# Elastic constant C33, formation energy and elastic constant C12 of crystals that contain nitrogen

The elastic constant C33, formation energy and elastic constant C12 shown below were not measured but calculated, with MACE-MPA-0 in MACE 0.3.16, for 9 crystals that contain nitrogen.

| crystal | structure | C33 (GPa) | formation energy (eV/atom) | C12 (GPa) |
|---|---|---|---|---|
| MnSnSbN | P3m1 | 62.30 | 0.2444 | 41.88 |
| Lu2Si3N4O3 | P-42_1m | 317.35 | -2.1900 | 115.27 |
| YSc2Ga2N5 | R-3m | 350.96 | -1.0940 | 129.91 |
| TiMoN | R3m | 381.16 | -0.8290 | 140.65 |
| Zr3HfRu2N6 | P-3m1 | 482.08 | -0.7920 | 157.17 |
| ScB4N5 | R3m | 622.75 | -0.9236 | 172.58 |
| TiVN2 | P-3m1 | 487.75 | -1.2526 | 182.53 |
| TaV4CN4 | P3m1 | 536.90 | -0.7940 | 188.04 |
| VWCN | P3m1 | 630.25 | -0.3591 | 247.07 |

- Reading down the column, we find that the elastic constant C12 is highest for VWCN, at 247.07 GPa, and lowest for MnSnSbN, at 41.88 GPa.
- As a rule of thumb for this table, a higher elastic constant C33 mostly comes with a higher elastic constant C12, even if not every pair of crystals follows it.
- Not every pair follows the trend, however. ScB4N5 has a higher elastic constant C33 than TiVN2, with 622.75 GPa compared with 487.75 GPa, but its elastic constant C12 of 172.58 GPa is lower than the 182.53 GPa of TiVN2.
- Among the crystals listed, 3 contain vanadium. Their elastic constant C12 averages 205.88 GPa, compared with 126.24 GPa for the others.